### Crystals that contain aluminium: calculated mean nearest-neighbour distance, formation energy and density

We compute the mean nearest-neighbour distance, formation energy and density of 7 crystals that contain aluminium with MACE-MPA-0, using MACE, and collect the results in the table below.

| crystal | mean nearest-neighbour distance (Å) | formation energy (eV/atom) | density (g/cm³) |
|---|---|---|---|
| NbAlSi2O8 (I-4m2) | 1.70 | −2.76 | 4.179 |
| Al4Cd2S7O (R3m) | 2.32 | −1.07 | 3.677 |
| V2Al (P4_2/mnm) | 2.47 | −0.16 | 5.115 |
| Al5Co (P2/m) | 2.61 | −0.11 | 3.671 |
| MnAl2Cu (P4/mmm) | 2.59 | −0.25 | 5.445 |
| Al2Ga3As2P3 (R3m) | 2.41 | −0.46 | 3.837 |
| AlGa (CsCl type) | 2.84 | 0.07 | 4.537 |

The formation energy and the mean nearest-neighbour distance follow a common trend: where the formation energy is higher, the mean nearest-neighbour distance is usually larger too. Compared with MnAl2Cu, V2Al has a higher formation energy (−0.16 eV/atom against −0.25 eV/atom), yet a smaller mean nearest-neighbour distance (2.47 Å against 2.59 Å), contrary to the trend. With 2.84 Å, AlGa reaches the largest mean nearest-neighbour distance of the set. NbAlSi2O8 marks the other end with 1.70 Å.